# Volume per atom and density across crystals of four elements

For 11 crystals of four elements, we calculated the volume per atom and density with r2SCAN, using the unnamed plane-wave code, and collect the results here.

<table>
<tr><th>crystal</th><th>volume per atom (Å³)</th><th>density (g/cm³)</th></tr>
<tr><td>Ca4NbSbS8 (C2/m)</td><td>24.5</td><td>3.056</td></tr>
<tr><td>Zr4Ti4Cu3Ag (I4mm)</td><td>17.8</td><td>6.645</td></tr>
<tr><td>HfTi2WSi4 (Pmm2)</td><td>15.6</td><td>7.603</td></tr>
<tr><td>Ta2Al8NiCu (P4/mmm)</td><td>18.6</td><td>5.210</td></tr>
<tr><td>ZrTiN2O (I4mm)</td><td>15.9</td><td>3.821</td></tr>
<tr><td>LiAgBi2O6 (R3)</td><td>13.7</td><td>7.628</td></tr>
<tr><td>InAgHg2Te4 (I-42m)</td><td>34.8</td><td>6.769</td></tr>
<tr><td>Al2W2S5O3 (Imm2)</td><td>15.4</td><td>5.668</td></tr>
<tr><td>Al2AgAuS4 (P3m1)</td><td>18.3</td><td>5.537</td></tr>
<tr><td>Y2Pt2GeSn (P-4m2)</td><td>23.1</td><td>9.094</td></tr>
<tr><td>Ga2In4Sb5As (P3m1)</td><td>32.0</td><td>5.552</td></tr>
</table>

No clear link between density and volume per atom appears in these data. Dividing the mean atomic mass by the volume per atom gives the density. For mass in u and volume in Å³, a factor of 1.6605 converts the result to g/cm³. Compare Zr4Ti4Cu3Ag and InAgHg2Te4. Their densities are close, 6.645 g/cm³ and 6.769 g/cm³, yet their volumes per atom are 17.8 Å³ and 34.8 Å³.